**Density, mean nearest-neighbour distance and minimum direct gap for crystals that contain silicon**

Below are the density, mean nearest-neighbour distance and minimum direct gap of 10 crystals that contain silicon, as calculated using optB86b-vdW in VASP 6.6.1. The mean atomic mass is derived from the formula, not from the calculations.

| crystal | density (g/cm³) | mean nearest-neighbour distance (Å) | mean atomic mass (u) | minimum direct gap (eV) |
|---|---|---|---|---|
| Si5Sn3 (Pm) | 4.07 | 2.445 | 62 | 0.323 |
| SiGe2 (P-3m1) | 4.34 | 2.413 | 58 | 0.596 |
| HfSiC2 (P3m1) | 7.28 | 1.980 | 58 | 0.924 |
| HfSiO4 (F-43m) | 3.23 | 1.681 | 45 | 4.567 |
| Si5Sn (Imm2) | 3.20 | 2.395 | 43 | 0.566 |
| SiS2 (I-42d) | 2.36 | 2.150 | 31 | 3.017 |
| Ca2SiO4 (I4/mmm) | 3.83 | 1.946 | 25 | 5.130 |
| SiC (zinc blende) | 3.18 | 1.894 | 20 | 4.567 |
| SiC2 (P-3m1) | 3.13 | 1.640 | 17 | 2.234 |
| Li2SiN2 (I4/mmm) | 1.68 | 1.790 | 14 | 1.672 |

- There is a general tendency for the mean atomic mass to be higher where the mean nearest-neighbour distance is larger.
- Compare Ca2SiO4 with HfSiO4: mean nearest-neighbour distance 1.946 Å against 1.681 Å, mean atomic mass 25 u against 45 u. Here the larger mean nearest-neighbour distance comes with a lower mean atomic mass, contrary to the tendency.
- Si5Sn3 shows the largest mean nearest-neighbour distance in the table, at 2.445 Å, whilst SiC2 shows the smallest, at 1.640 Å.